The following 6 sheets that contain oxygen are listed with their effective electron mass and electron affinity, as calculated with optB88-vdW in the program CP2K 2026.2.

```
crystal          form  electron mass (mₑ)  electron affinity (eV)
CdH2O2       3 layers               0.296                    2.66
SnO2     single layer               0.334                    6.52
WMoO4    single layer               0.431                    5.78
Ti2CO2   single layer               0.480                    5.98
PtO2     single layer               1.455                    5.75
HfO2     single layer               1.611                    3.20
```

Among these crystals, the electron affinity is largest for SnO2 and smallest for CdH2O2, at 6.52 eV and 2.66 eV respectively. In this table, the electron affinity and the effective electron mass show no clear relation to each other.